**Calculated density, volume per atom and density of states near the Fermi level of crystals that contain germanium**

We calculate the density, volume per atom and density of states near the Fermi level of 8 crystals that contain germanium with PBEsol, using VASP 6.6.1, and collect the results in the table below. The column with the mean atomic mass follows from the formula and does not depend on the calculations.

| crystal | structure | density (g/cm³) | mean atomic mass (u) | volume per atom (Å³) | DOS within 0.2 eV of the Fermi level (states/eV per atom) |
|---|---|---|---|---|---|
| Co2Ni2Si3Ge | Pm | 6.8 | 49.02 | 11.919 | 0.345 |
| TiNiSiGe | Pm | 6.2 | 51.82 | 13.931 | 0.598 |
| Ge2C | P-3m1 | 5.8 | 52.42 | 15.100 | 0.209 |
| Si4Ge5Sn | R3m | 4.4 | 59.42 | 22.564 | 0.074 |
| Ni2PdRuGe4 | Pm | 9.0 | 76.92 | 14.197 | 0.321 |
| TiPtGe2 | Pmc2_1 | 9.9 | 97.05 | 16.307 | 0.573 |
| Ge5Sn2Pb | R3m | 6.0 | 100.97 | 27.820 | 0.178 |
| PdIrGe | P6_3/mmc | 14.3 | 123.76 | 14.330 | 0.542 |

In general, a higher density of states near the Fermi level goes with a higher density in this table. Compare TiNiSiGe and Ni2PdRuGe4: the density of states near the Fermi level is 0.598 states/eV per atom for TiNiSiGe and 0.321 states/eV per atom for Ni2PdRuGe4, while the density is 6.2 g/cm³ and 9.0 g/cm³. So TiNiSiGe has the higher density of states near the Fermi level but a lower density. Of all entries, PdIrGe shows the highest density (14.3 g/cm³) and Si4Ge5Sn the lowest (4.4 g/cm³).